# Table of volume per atom and net spin moment per atom for crystals of space group R-3

For 18 crystals of space group R-3, volume per atom and net spin moment per atom were computed at the PBE+U level with VASP, as listed below.

| crystal | volume per atom (Å³) | net moment per atom (μB) |
|---|---|---|
| CoNiO3 | 9.4 | 0.600 |
| CrPtB2O6 | 9.6 | 0.000 |
| ScCrB2O6 | 9.7 | 0.300 |
| BaV4Cu3O12 | 10.6 | 0.050 |
| Na2NiC2O6 | 10.6 | 0.000 |
| NbMn6O12 | 10.8 | 1.211 |
| Na2FeC2O6 | 11.2 | 0.000 |
| MgMn3O7 | 11.4 | 0.818 |
| Mn3FeO7 | 11.6 | 0.455 |
| FeAg2C2O6 | 11.8 | 0.000 |
| CaNi2As2O8 | 12.0 | 0.000 |
| BaNi2P2O8 | 12.3 | 0.000 |
| Cr3CdO7 | 12.7 | 0.545 |
| FeNiAg2F6 | 13.1 | 0.200 |
| RbCoPO4 | 15.0 | 0.000 |
| RbNiAsO4 | 16.0 | 0.000 |
| Tl2NiC2O6 | 16.1 | 0.182 |
| Gd6AuPd7 | 21.9 | 3.110 |

Knowing the net spin moment per atom of an entry says little about its volume per atom in this table. Whether every crystal here can actually be made is not settled by these calculations, and some are known only on paper.